**Elemental crystals compared by elastic constant C33, elastic constant C12, elastic constant C11 and maximum zone-centre phonon frequency without LO shift**

For 8 elemental crystals we calculated the elastic constant C33, elastic constant C12, elastic constant C11 and maximum zone-centre phonon frequency without LO shift with LDA, using CP2K. The results are collected in the table below.

\begin{tabular}{lrrrr}
\hline
crystal & C33 (GPa) & C12 (GPa) & C11 (GPa) & max. phonon at Γ, no LO shift (cm⁻¹) \\
\hline
Co (hcp) & 496.5 & 208.7 & 444.55 & 276.8 \\
Si (R-3) & 155.1 & 43.9 & 194.10 & 487.7 \\
Ge (I4\_1/amd) & 129.4 & 18.9 & 155.31 & 167.8 \\
Se (P3\_121) & 116.7 & 15.1 & 53.70 & 199.6 \\
Al (hcp) & 111.9 & 63.9 & 127.07 & 313.1 \\
Sn (I4\_1/amd) & 93.8 & 56.2 & 84.18 & 129.8 \\
Te (P3\_221) & 89.3 & 15.1 & 59.63 & 124.4 \\
C (R-3m) & 37.3 & 200.9 & 1109.29 & 1623.9 \\
\hline
\end{tabular}

The table shows a positive tendency between maximum zone-centre phonon frequency without LO shift and elastic constant C11. A higher maximum zone-centre phonon frequency without LO shift mostly comes with a higher elastic constant C11. When Se and Sn are compared, the tendency is reversed: Se has the higher maximum zone-centre phonon frequency without LO shift, 199.6 cm⁻¹ against 129.8 cm⁻¹, yet its elastic constant C11 is lower, 53.70 GPa against 84.18 GPa.